Results for crystals that contain zirconium: Fermi velocity and density of states near the Fermi level

For 8 crystals that contain zirconium, the table gives the Fermi velocity and density of states near the Fermi level calculated with vdW-DF-cx in SIESTA. Before these calculations, all structures were relaxed with PBEsol. The column for mean atomic mass is derived from the formula alone.

```
crystal	mean Fermi velocity (×10⁵ m/s)	DOS within 0.2 eV of the Fermi level (states/eV per atom)	mean atomic mass (u)
ZrCu (Cmcm)	2.45	0.9	77.39
ZrHf (WC type)	3.34	0.9	134.86
ZrVSi2 (Pmmm)	3.83	0.7	49.58
Zr2NiPt (Amm2)	3.49	0.6	109.06
ZrHfC (R3m)	3.95	0.5	93.91
ZrPt (Cmcm)	4.33	0.4	143.15
ZrHfSi2 (Pmmm)	4.49	0.4	81.47
ZrHfN2 (P-6m2)	6.39	0.3	74.43
```

In most cases, the crystals whose density of states near the Fermi level is higher have a lower Fermi velocity. Not every pair follows this. For ZrVSi2, the density of states near the Fermi level is higher than for Zr2NiPt (0.7 states/eV per atom against 0.6 states/eV per atom), but the Fermi velocity is higher (3.83 ×10⁵ m/s against 3.49 ×10⁵ m/s). Averaged over the 4 crystals that contain hafnium, the Fermi velocity is 4.54 ×10⁵ m/s. For the rest it is 3.53 ×10⁵ m/s. With 6.39 ×10⁵ m/s, ZrHfN2 has the highest Fermi velocity listed, while ZrCu has the lowest at 2.45 ×10⁵ m/s.